**Computed elastic constant C33 and longitudinal speed of sound for crystals of three elements**

This memo covers 9 crystals of three elements. Their elastic constant C33 and longitudinal speed of sound come from PET-OMAD-S calculations run in UPET and are given in the table that follows.

| crystal | structure | C33 (GPa) | longitudinal speed of sound (km/s) |
|---|---|---|---|
| ZrTi4N5 | R-3m | 416.3 | 8.82 |
| CsKS | P4/nmm | 30.5 | 2.90 |
| SrCd2Si2 | I4/mmm | 96.6 | 4.14 |
| ZnPb2Te3 | P-3m1 | 76.2 | 2.75 |
| Ti2NbRu3 | P4/mmm | 339.1 | 5.96 |
| NbMoSi | P-62m | 298.9 | 6.59 |
| Zr3Si3N8 | P31c | 272.7 | 7.02 |
| ZrMoC2 | P-6m2 | 524.6 | 7.75 |
| GaInO2 | R-3m | 356.4 | 5.76 |

Sorting by elastic constant C33 and by longitudinal speed of sound gives broadly similar orders, since crystals with a higher elastic constant C33 tend to have a higher longitudinal speed of sound. A counterexample: GaInO2 (elastic constant C33 356.4 GPa, longitudinal speed of sound 5.76 km/s) and Zr3Si3N8 (elastic constant C33 272.7 GPa, longitudinal speed of sound 7.02 km/s). The elastic constant C33 of GaInO2 is higher, yet its longitudinal speed of sound is lower. Of the crystals listed, ZrTi4N5 has the highest longitudinal speed of sound (8.82 km/s) and ZnPb2Te3 has the lowest longitudinal speed of sound (2.75 km/s).